For 6 crystals of space group R3m we calculated the band gap, volume per atom and lattice parameter c with PBEsol+U, using the unnamed plane-wave code. The results are collected in the table below.

```
crystal   band gap (eV)  volume per atom (Å³)  c (Å)
CdZnS2              1.3                 21.95  19.54
ZnCdSe2             0.7                 25.23  20.44
ZnCdTe2             0.7                 31.05  21.87
MgAlInO4            2.6                 11.19  25.16
ZnAlInO4            2.1                 11.23  25.63
AlInCdO4            1.0                 12.22  26.93
```

ZnCdTe2 shows the largest volume per atom (31.05 Å³) and MgAlInO4 the smallest (11.19 Å³). Crystals with a larger band gap generally have a smaller volume per atom.

This tendency is not without exceptions. CdZnS2 has a larger band gap than AlInCdO4 (1.3 eV against 1.0 eV), yet its volume per atom is larger (21.95 Å³ against 12.22 Å³). Averaged over the 3 crystals that contain indium, the volume per atom is 11.55 Å³. For the other crystals the mean is 26.08 Å³.